## Table of maximum zone-centre phonon frequency without LO shift, density and band gap for crystals of space group P2/m

The following table summarises maximum zone-centre phonon frequency without LO shift, density and band gap for 6 crystals of space group P2/m. The values were computed in SIESTA at the optB88-vdW level.

```
crystal  max. phonon at Γ, no LO shift (cm⁻¹)  density (g/cm³)  band gap (eV)
MoSnS4                                 335.65             4.48           0.00
PtSnS4                                 322.99             5.83           0.64
GeSeS                                  321.40             4.62           0.00
ZrSnS4                                 316.91             4.02           0.00
TaSbBr8                                243.30             5.00           0.42
TaBiBr8                                243.27             5.37           0.55
```

A general tendency is seen: as the density becomes higher, the band gap mostly becomes larger too.